### Computed band gaps for a set of crystals that contain oxygen

For 15 crystals that contain oxygen, we report the band gaps as obtained from calculations with WC, run in GPAW. Structural relaxation was done in a separate, earlier step with PBEsol, and the values here were computed on the resulting structures. The column with the mean atomic mass is taken from the formula of each crystal rather than from the calculations.

```
crystal             mean atomic mass (u)  band gap (eV)
LuTaO4 (P2/c)                       70.0          3.952
NaMo2O4 (I4_1/amd)                  39.8          0.000
ZnO (rock salt)                     40.7          0.856
Ag2O (Pn-3m)                        77.2          0.000
SiGeN2O (P2_1)                      28.9          3.803
NbBiO4 (I4_1/amd)                   61.0          2.674
TaTeO (Pmn2_1)                     108.2          0.000
W3SeO12 (P4)                        51.4          0.000
TaVO5 (P2/m)                        44.6          0.783
YNbO4 (P2/c)                        41.0          3.378
HfTi3O8 (Cmmm)                      37.5          1.981
Ba2TaBiO6 (R-3)                     76.1          2.401
NbSbO4 (P2_1/c)                     46.4          2.027
BaSrTi2O6 (Fm-3m)                   41.7          1.823
TaAlO4 (Pbcn)                       45.3          3.321
```

A close match in mean atomic mass does not imply a close match in band gap, as the comparison of Ag2O and Ba2TaBiO6 shows: their mean atomic masses are 77.2 u and 76.1 u, their band gaps 0.000 eV and 2.401 eV. In this table, the mean atomic mass and the band gap show no clear relation to each other.

Band gaps calculated with WC are usually smaller than measured ones. Not every crystal here is known to be makeable, since calculations of this kind do not settle that question, and some exist only on paper.